Ionisation energy, electron affinity and minimum direct gap computed for a set of films that contain oxygen

The table lists ionisation energy, electron affinity and minimum direct gap for 9 films that contain oxygen, calculated with r2SCAN+D3(BJ)-ATM in the unnamed plane-wave code. All crystals were first relaxed with r2SCAN, and the calculations were then performed on the relaxed structures.

```
crystal           crystal structure    film  ionisation energy (eV)  electron affinity (eV)  minimum direct gap (eV)
TiO2(11-20)                  P6_222   9.5 Å                   7.560                     4.2                    3.400
LiNbO2(11-20)              P6_3/mmc   7.2 Å                   3.028                     2.5                    0.546
AlInCu2O4(10-10)              P-3m1   8.0 Å                   4.819                     4.2                    1.264
KNa2AsO4(100)                 I-42m   8.6 Å                   6.548                     2.7                    3.872
ZrHf3O8(100)                   Cmmm  10.3 Å                   7.206                     4.1                    3.153
ScIn2Cu3O6(010)                C2/m  14.8 Å                   4.285                     3.4                    0.842
MgZn4O5(110)                 I4/mmm   6.4 Å                   5.071                     3.4                    2.305
LiNbO3(001)                    C2/c  19.6 Å                   6.473                     3.3                    3.197
LaYO3(10-10)                    R32   6.9 Å                   4.575                     1.3                    3.248
```

Crystals with a larger minimum direct gap tend to have a higher ionisation energy as well, though not in every case. The tendency does not hold for LaYO3(10-10) and ZrHf3O8(100). Although the minimum direct gap of LaYO3(10-10) is larger (3.248 eV compared with 3.153 eV), its ionisation energy of 4.575 eV is lower than the 7.206 eV of ZrHf3O8(100). Although the minimum direct gap of LiNbO3(001) (3.197 eV) is close to that of LaYO3(10-10) (3.248 eV), the two differ noticeably in ionisation energy, with 6.473 eV against 4.575 eV. The ionisation energy ranges from 3.028 eV for LiNbO2(11-20) to 7.560 eV for TiO2(11-20).